# Results for formation energies of crystals that contain selenium

For 18 crystals that contain selenium, the formation energies were calculated with PBEsol in VASP 6.6.1, and the results are collected in the following table. No calculation enters the mean atomic mass, which is fixed by the formula of each crystal.

```
crystal      structure  mean atomic mass (u)  formation energy (eV/atom)
Hg8Te3SeS4        Cmm2                   137                       0.133
SnPb4Se5          R-3m                   134                      -0.521
Ta2W2Te6SeS         Pm                   134                      -0.321
SnPbTeSe            Pm                   133                      -0.391
Hg2SeS            Pmmn                   128                      -0.076
Ta3SbSe16I2       F222                    99                      -0.384
NaBiSe2           R-3m                    97                      -0.726
Ge4Te3Se           R3m                    94                      -0.117
LuVSe4        I4_1/amd                    90                      -0.897
YNbSe4           P-4m2                    83                      -0.918
ScSbSe3             Cc                    81                      -0.843
ZnCd3Se2S2         R3m                    78                      -0.592
Ca3NiReSe7        I4mm                    76                      -0.826
ZnCu2SnSe3S         Cm                    73                      -0.393
ZnCd3SeS3         Ima2                    72                      -0.632
ZrSnSe2S2         Cmm2                    72                      -0.761
Mg4HgSe2S3         R3m                    55                      -1.100
Sr2SeSO2           R3m                    53                      -1.757
```

In general, a higher formation energy is accompanied by a higher mean atomic mass, although the relation is not strict. Comparison of ZnCd3SeS3 with YNbSe4 shows a departure from this pattern. The formation energy of ZnCd3SeS3 is higher (-0.632 eV/atom compared with -0.918 eV/atom), whereas its mean atomic mass is lower (72 u compared with 83 u).

The 4 crystals that contain tellurium have a mean formation energy of -0.174 eV/atom, while the mean for the remaining crystals is -0.745 eV/atom. A nearly equal formation energy is found for SnPbTeSe (-0.391 eV/atom) and Ta3SbSe16I2 (-0.384 eV/atom), whereas the mean atomic mass is 133 u for the former and 99 u for the latter. Not all of the crystals considered here are necessarily accessible in practice. Calculations of this kind do not decide that question, and some of the crystals exist only on paper.